### Shear modulus and transverse speed of sound of crystals of space group P-4m2 from calculation

Using SIESTA, we computed the shear modulus and transverse speed of sound of 9 crystals of space group P-4m2 at the PBE level. The results are listed in the table.

```
crystal  shear modulus (GPa)  transverse speed of sound (km/s)
HgCdTe2                15.40                             1.529
CdHgS2                 16.13                             1.646
CdPbAs2                16.26                             1.612
ZnCdO2                 21.49                             1.899
GaAlSb2                29.52                             2.513
Al2SbAs                34.37                             2.996
CdCuO2                 35.47                             2.238
GaAlP2                 47.99                             3.925
Si3Ge                  57.56                             4.367
```

Among the crystals considered, Si3Ge has the highest transverse speed of sound (4.367 km/s), whereas HgCdTe2 has the lowest transverse speed of sound (1.529 km/s). A higher transverse speed of sound is, for most of the crystals, accompanied by a higher shear modulus.

Comparing CdHgS2 and CdPbAs2 shows a deviation from this behaviour, since CdHgS2 combines a higher transverse speed of sound (1.646 km/s against 1.612 km/s) with a shear modulus that is lower (16.13 GPa against 16.26 GPa). A mean transverse speed of sound of 1.785 km/s is found for the 5 crystals that contain cadmium, and one of 3.450 km/s for all others.